Below are refractive index at 193 nm, extinction coefficient at 193 nm and median optical transition energy for 10 crystals that contain sulfur. All values come from TASK calculations run in VASP. All structures were taken from an earlier relaxation with r2SCAN.

```
crystal              structure  refractive index at 193 nm  extinction coefficient at 193 nm  median optical transition energy (eV)
Cu2HgGeS4                I-42m                        2.27                             1.358                                    4.8
CuSiBiS                    R3m                        2.04                             1.859                                    4.0
ZnCu2GeS4                  I-4                        2.35                             1.152                                    6.1
Ga2S3                       Cc                        2.59                             1.315                                    7.6
TiPbS3        cubic perovskite                        1.12                             2.064                                    2.4
Mg2Zn3TeS4                 R3m                        2.93                             1.137                                    7.8
CuSiAsS                    R3m                        2.26                             1.722                                    5.1
Cu2HgGeTe2S2              Fmm2                        2.15                             1.542                                    3.2
LaSO                      Cmce                        2.26                             0.766                                    8.5
In2S3                       Cc                        2.37                             1.317                                    7.1
```

At 8.5 eV, the median optical transition energy of LaSO is the highest in the table. At 2.4 eV, that of TiPbS3 is the lowest. For most crystals, the higher the median optical transition energy, the lower the extinction coefficient at 193 nm. CuSiBiS and Cu2HgGeTe2S2 go against this. CuSiBiS has the higher median optical transition energy (4.0 eV against 3.2 eV), yet its extinction coefficient at 193 nm, 1.859, is higher than that of Cu2HgGeTe2S2, 1.542.